For each of 8 elemental crystals, the table gives the Fermi velocity and volume per atom as calculated with optB88-vdW in Quantum ESPRESSO.

| crystal | structure | mean Fermi velocity (×10⁵ m/s) | volume per atom (Å³) |
|---|---|---|---|
| Pd | P6_3/mmc | 2.248 | 15.3 |
| Re | hcp | 5.504 | 15.0 |
| Rh | fcc | 5.862 | 14.1 |
| Ir | fcc | 7.503 | 14.6 |
| Al | P6_3/mmc | 12.506 | 17.2 |
| Au | fcc | 13.453 | 17.9 |
| Ag | P6_3/mmc | 13.547 | 17.5 |
| Ag | fcc | 14.063 | 17.7 |

As a tendency, a higher Fermi velocity goes with a larger volume per atom. Compare Rh with Pd: the Fermi velocity is 5.862 ×10⁵ m/s against 2.248 ×10⁵ m/s, so higher for Rh, while the volume per atom of Rh is smaller, 14.1 Å³ against 15.3 Å³. Values of volume per atom range from 14.1 Å³ for Rh to 17.9 Å³ for Au.